### The mean nearest-neighbour distance, formation energy and band gap of crystals that contain nitrogen

We calculated the mean nearest-neighbour distance, formation energy and band gap of 15 crystals that contain nitrogen. The method was MS1, and the program was VASP 6.6.1. The results fill the table below. The mean atomic mass is not a calculated result. It follows directly from each formula.

| crystal | mean nearest-neighbour distance (Å) | formation energy (eV/atom) | mean atomic mass (u) | band gap (eV) |
|---|---|---|---|---|
| LiN3 (R-3m) | 1.447 | -0.060 | 12.24 | 4.1 |
| NaN3 (R-3m) | 1.513 | -0.038 | 16.25 | 4.4 |
| Mg3BN3 (P4/mmm) | 1.753 | -0.868 | 17.96 | 0.6 |
| Si2N2O (Cmc2_1) | 1.666 | -1.691 | 20.04 | 5.6 |
| KN3 (R-3m) | 1.608 | -0.087 | 20.28 | 4.6 |
| Si3GeN4O2 (P1) | 1.679 | -1.421 | 24.49 | 4.9 |
| MgTiN2 (I-42d) | 1.973 | -1.290 | 25.05 | 2.6 |
| BeGeN2 (I-42d) | 1.791 | -0.703 | 27.41 | 3.7 |
| SiGeN2O (P2_1) | 1.693 | -1.152 | 28.95 | 4.4 |
| SiGe3N4O2 (P1) | 1.729 | -0.885 | 33.40 | 3.8 |
| Sc3AlInN5 (R3m) | 2.216 | -1.332 | 34.67 | 1.4 |
| Ge2N2O (Cmc2_1) | 1.782 | -0.620 | 37.85 | 3.3 |
| TiTaCN (P-6m2) | 2.199 | -0.708 | 63.71 | 0.0 |
| TaNbCN (P-6m2) | 2.221 | -0.637 | 74.97 | 0.0 |
| TaWCN (P-6m2) | 2.189 | -0.405 | 97.70 | 0.0 |

TaNbCN has the largest mean nearest-neighbour distance in the table, at 2.221 Å. LiN3 has the smallest, at 1.447 Å. Crystals with a larger mean nearest-neighbour distance mostly have a smaller band gap. The rule is not strict, though.

The tendency does not hold for Si3GeN4O2 and LiN3. With 1.679 Å against 1.447 Å, Si3GeN4O2 has the larger mean nearest-neighbour distance, but with 4.9 eV against 4.1 eV, its band gap is larger. Si2N2O and NaN3 also go against the trend. Si2N2O has the larger mean nearest-neighbour distance, 1.666 Å against 1.513 Å. Yet its band gap is larger, at 5.6 eV against 4.4 eV. The mean nearest-neighbour distance climbs steadily in the series LiN3 1.447 Å, NaN3 1.513 Å, KN3 1.608 Å. Each step replaces one element with the next one down the same group.